For a first look at crystals that contain lithium, the table shows the effective electron mass and band gap of 9 of them, as calculated with PBE+D3 in CP2K. Before these calculations, the crystal structures had been relaxed with a different method, PBE.

| crystal | structure | electron mass (mₑ) | band gap (eV) |
|---|---|---|---|
| LiGaAsI | R3m | 0.07 | 0.67 |
| Na2LiGa3Se3S3 | P31c | 0.42 | 0.95 |
| RbLi3O2 | P-3m1 | 0.52 | 1.88 |
| Li2Ag2BrCl3 | Pmm2 | 0.37 | 2.03 |
| LiInO2 | R-3m | 0.32 | 2.19 |
| Li2MgSi2O6 | R-3 | 0.45 | 3.56 |
| NaLi3C2O6 | C2/m | 0.77 | 4.04 |
| LiZnP2HO7 | P-1 | 0.52 | 4.51 |
| CaLiInF6 | P-31c | 0.68 | 5.48 |

There is a tendency here: a larger effective electron mass usually goes along with a larger band gap. Na2LiGa3Se3S3 and LiInO2 go against this. With 0.42 mₑ, Na2LiGa3Se3S3 has the larger effective electron mass (for LiInO2 it is 0.32 mₑ), but the band gap of Na2LiGa3Se3S3, 0.95 eV, is smaller than that of LiInO2, 2.19 eV. The largest effective electron mass belongs to NaLi3C2O6 (0.77 mₑ), and the smallest to LiGaAsI (0.07 mₑ). A word of caution: whether all of these crystals can be made is not something these calculations can show. Some of them are only on paper.